Calculated ionisation energy, band gap and mean nearest-neighbour distance of films with (001) faces

The ionisation energy, band gap and mean nearest-neighbour distance of 7 films with (001) faces were calculated with PBE, using VASP 6.6.1, and are collected in the table.

```
crystal      crystal structure    film  ionisation energy (eV)  band gap (eV)  mean nearest-neighbour distance (Å)
CaO(001)             rock salt   9.7 Å                     4.0          2.856                                 2.37
SnSe(001)            rock salt   9.1 Å                     4.2          0.350                                 2.93
NaBiO2(001)               C2/c   9.6 Å                     4.5          1.917                                 2.19
Ta3N5(001)                Cmcm  15.5 Å                     4.8          1.228                                 1.98
ZnS2(001)                 Pa-3   9.0 Å                     5.2          1.323                                 2.21
TlI(001)             rock salt  14.2 Å                     5.4          2.512                                 3.41
Ag2SO4(001)               Fddd   9.2 Å                     6.4          1.480                                 1.73
```

The band gap ranges from 0.350 eV for SnSe(001) to 2.856 eV for CaO(001). No consistent trend connects the mean nearest-neighbour distance with the band gap in the table.